For 14 crystals of four elements we computed the elastic constant C13, Debye temperature and maximum zone-centre phonon frequency without LO shift with PET-OMAD-S in UPET, and the results are collected in the table.

```
crystal	structure	C13 (GPa)	elastic Debye temperature (K)	max. phonon at Γ, no LO shift (cm⁻¹)
CsHgIBr2	P4/mmm	14.52	140.26	142.26
PdPtSbAs	P3m1	110.76	162.25	198.56
GePbTeSe	R3m	28.15	192.67	152.89
ZnCdTeSe	P3m1	32.09	193.50	183.31
Ca2Mg4Bi3Sb	P3m1	19.90	230.97	237.39
SrMg2InGe	I4mm	27.66	282.40	248.60
Al2GaSb2P	P3m1	31.61	296.16	404.81
Nb2Si4Ge3C3	P3m1	60.73	375.15	736.91
Zn2GaIn3O8	R-3m	99.46	448.91	602.69
Hf2Nb2CN3	P4mm	92.43	558.04	677.62
YSc2BN4	I4/mmm	97.10	608.85	877.07
Ti2NbW3N6	P3m1	207.03	635.63	595.02
Zr3Hf3Al6C10	P3m1	97.43	664.54	804.26
TiMo3CN3	P3m1	195.08	754.25	695.70
```

There is a tendency in the table: a higher maximum zone-centre phonon frequency without LO shift mostly comes with a higher Debye temperature. The tendency does not hold for Nb2Si4Ge3C3 and Ti2NbW3N6. The maximum zone-centre phonon frequency without LO shift of Nb2Si4Ge3C3 is higher, 736.91 cm⁻¹ compared with 595.02 cm⁻¹, but its Debye temperature, 375.15 K, is lower than that of Ti2NbW3N6, 635.63 K.